Films with (100) faces: density of states near the Fermi level and work function

Below are 8 films with (100) faces with their density of states near the Fermi level and work function. All values come from revPBE calculations run in SIESTA. The geometries used here were relaxed with PBEsol in a separate step.

```
crystal       crystal structure    film  DOS within 0.2 eV of the Fermi level (states/eV per atom)  work function (eV)
Cu2NCl(100)                  C2   7.1 Å                                                        0.5                5.34
Ni2Si(100)                 Pnma   4.9 Å                                                        0.8                4.52
Pd2SiGe(100)             Pmn2_1   6.9 Å                                                        0.4                4.32
V2Al5(100)               P4/mbm  13.4 Å                                                        0.9                3.76
Fe4Ni(100)                 C2/m   5.7 Å                                                        1.0                3.61
TaWMo(100)                 Fmm2   6.4 Å                                                        1.3                3.33
SrSnP(100)               P4/nmm  10.8 Å                                                        0.4                3.10
HfTiN(100)                 Cmmm   7.0 Å                                                        0.7                2.86
```

The largest work function in the table belongs to Cu2NCl(100) (5.34 eV), the smallest to HfTiN(100) (2.86 eV). We see no clear link between the density of states near the Fermi level and the work function among these crystals.